# Calculated net spin moments per atom of crystals of space group P6/mmm

For a first look at crystals of space group P6/mmm, the table shows the net spin moments per atom of 9 of them, as calculated with PBE in VASP. The crystal structures themselves come from an earlier relaxation with PBEsol, a separate method. The mean atomic mass is worked out from the formula, not from the calculations.

| crystal | net moment per atom (μB) | mean atomic mass (u) |
|---|---|---|
| CeYIr6B4 | 0.015 | 118.80 |
| YRu3Sn2 | 0.127 | 104.92 |
| LaRu3Pb2 | 0.128 | 142.75 |
| YRu3Pb2 | 0.141 | 134.42 |
| LaNi5 | 0.221 | 72.06 |
| YNi5 | 0.236 | 63.73 |
| MgGa6Co6 | 0.239 | 61.25 |
| YIn2Ru3 | 0.302 | 103.63 |
| YCo5 | 1.141 | 63.93 |

The net spin moment per atom runs from 0.015 μB for CeYIr6B4 up to 1.141 μB for YCo5. The net spin moment per atom and the mean atomic mass tend to move in opposite directions: where the net spin moment per atom is larger, the mean atomic mass is mostly lower. The trend is not followed by LaRu3Pb2 and CeYIr6B4. The net spin moment per atom of LaRu3Pb2 is larger (0.128 μB, against 0.015 μB for CeYIr6B4), while the mean atomic mass of LaRu3Pb2, at 142.75 u, is higher than the 118.80 u of CeYIr6B4. The net spin moment per atom is almost equal for YRu3Sn2 (0.127 μB) and LaRu3Pb2 (0.128 μB). Their mean atomic mass, however, differs clearly, with 104.92 u for YRu3Sn2 and 142.75 u for LaRu3Pb2.